The table lists ionisation energy and electron affinity for 9 films with (10-10) faces, calculated at the PBE level with Quantum ESPRESSO 7.5. All crystal structures are those relaxed with PBEsol before the present runs.

| crystal | crystal structure | film | ionisation energy (eV) | electron affinity (eV) |
|---|---|---|---|---|
| SrLi4P2(10-10) | R-3m | 6.1 Å | 3.0 | 2.9 |
| Sr2MgH5I(10-10) | – | 9 Å, I at the surface | 5.1 | 3.1 |
| LiAgCl2(10-10) | R-3m | 5.4 Å | 6.0 | 3.4 |
| GaP(10-10) | – | 10 Å, P at the surface | 5.2 | 3.8 |
| Sc4Ga3Bi2N9(10-10) | – | 8 Å, Bi at the surface | 4.2 | 4.0 |
| InP(10-10) | wurtzite | 14.4 Å | 5.1 | 4.2 |
| CdSe(10-10) | wurtzite | 7.5 Å | 5.6 | 4.3 |
| Si5Se2O8(10-10) | – | 7 Å, Se at the surface | 6.1 | 4.6 |
| SiO2(10-10) | – | 7 Å, O at the surface | 7.4 | 5.2 |

Where the ionisation energy is higher, the electron affinity is mostly larger too. The tendency does not hold for LiAgCl2(10-10) and InP(10-10). With a higher ionisation energy (6.0 eV against 5.1 eV), LiAgCl2(10-10) still has a smaller electron affinity (3.4 eV against 4.2 eV). The ionisation energy barely separates LiAgCl2(10-10) (6.0 eV) from Si5Se2O8(10-10) (6.1 eV). The electron affinity does: 3.4 eV against 4.6 eV.